The table below covers 21 films with (0001) faces. Its columns give the surface energy and mean nearest-neighbour distance. None of these values was measured. They come from PET-OMat-S calculations in UPET.

| crystal | crystal structure | film | surface energy (J/m²) | mean nearest-neighbour distance (Å) |
|---|---|---|---|---|
| Nb2WMo2(0001) | R-3m | 9.2 Å | 3.140 | 2.6592 |
| Ru(0001) | hcp | 17.2 Å | 2.449 | 2.6231 |
| TaCo3(0001) | R-3m | 10.3 Å | 2.379 | 2.5081 |
| NbCo3(0001) | P6_3/mmc | 8.3 Å | 2.341 | 2.4949 |
| Tc(0001) | hcp | 17.6 Å | 2.162 | 2.6138 |
| MnCo2(0001) | CdI2 type | 11.9 Å | 2.160 | 2.3978 |
| Co(0001) | hcp | 15.9 Å | 2.106 | 2.4501 |
| Ti(0001) | hcp | 13.8 Å | 1.719 | 2.8153 |
| MoSi2(0001) | P6_222 | 8.8 Å | 1.706 | 2.5123 |
| Pt2Rh(0001) | CdI2 type | 6.8 Å | 1.350 | 2.7429 |
| ZrFe6Ge4(0001) | R-3m | 19.7 Å | 1.333 | 2.5097 |
| Ti2O3(0001) | R-3c | 9.3 Å | 1.230 | 1.9482 |
| Gd2O3(0001) | P-3m1 | 11.7 Å | 0.704 | 2.3272 |
| Ag(0001) | hcp | 14.4 Å | 0.694 | 2.9277 |
| Ag3As(0001) | P6_3/mmc | 7.2 Å | 0.555 | 2.9175 |
| LiAg2(0001) | P-3m1 | 6.9 Å | 0.530 | 2.7336 |
| Cu3AuO2(0001) | R-3m | 11.6 Å | 0.483 | 1.8988 |
| Sr3CrN3(0001) | P6_3/m | 5.2 Å | 0.450 | 2.0663 |
| Ge(0001) | hcp | 7.5 Å | 0.430 | 2.8988 |
| Te(0001) | P3_121 | 17.9 Å | 0.379 | 2.8739 |
| LiNbO3(0001) | R-3 | 14.2 Å | 0.227 | 1.9465 |

Of all crystals here, Ag(0001) has the largest mean nearest-neighbour distance: 2.9277 Å. Cu3AuO2(0001) has the smallest mean nearest-neighbour distance: 1.8988 Å. Knowing the surface energy of a crystal in this table does not tell you much about its mean nearest-neighbour distance.